### Tellurium-doped crystals compared by substitution energy and distance to the site's neighbours

We report here the substitution energy and distance to the site's neighbours of 10 tellurium-doped crystals. Each value comes from a PET-MAD-S 1.6 calculation run in UPET.

```
crystal     crystal structure                      defect  substitution energy (eV)  mean distance to neighbours (Å)
CaCuO2                 P4/mmm  Te-doped, cell of 32 atoms                      1.39                             2.01
CuCl              zinc blende  Te-doped, cell of 32 atoms                      1.27                             2.46
AlAs                 wurtzite  Te-doped, cell of 48 atoms                      0.14                             2.69
ZnGeSb2                 I-42d  Te-doped, cell of 32 atoms                      0.08                             2.74
Hg2SiGeP4                 I-4  Te-doped, cell of 40 atoms                      0.53                             2.76
Ga4In2Sb5P                 Pm  Te-doped, cell of 24 atoms                     -0.16                             2.79
GaIn2Sb2As               P3m1  Te-doped, cell of 36 atoms                     -0.34                             2.85
SrAg4SbAs                 R3m  Te-doped, cell of 28 atoms                     -0.43                             2.94
Bi2Se                I4_1/amd  Te-doped, cell of 24 atoms                      0.24                             3.12
K3BaSe2Cl              P4/mmm  Te-doped, cell of 28 atoms                      2.52                             3.34
```

The distance to the site's neighbours ranges from 2.01 Å for Te-doped CaCuO2 to 3.34 Å for Te-doped K3BaSe2Cl. Comparing the distance to the site's neighbours with the substitution energy across the table reveals no consistent pattern.